Calculated maximum atomic spin moments for 8 crystals that contain indium (revTPSS, VASP 6.6.1). All crystal structures had first been relaxed with PBE. Unlike the other columns, the mean atomic mass follows from the formula alone.

```
crystal             max. spin moment of an atom (μB)  mean atomic mass (u)
Mn2In8CuAu (P422)                                3.5                   107
InFePd6 (P4/mmm)                                 3.4                   101
Mn2In8CuAg (P422)                                3.4                   100
VInSnC (P3m1)                                    0.7                    74
InFe2Co (P4/mmm)                                 2.6                    71
AlInFe2Cu2 (P-6m2)                               2.5                    63
VInSi2S2 (P4mm)                                  0.8                    48
InFeO3 (R-3)                                     4.0                    44
```

Range of maximum atomic spin moment: from 0.7 μB for VInSnC up to 4.0 μB for InFeO3. The mean atomic mass does not follow the maximum atomic spin moment in any obvious way across these crystals.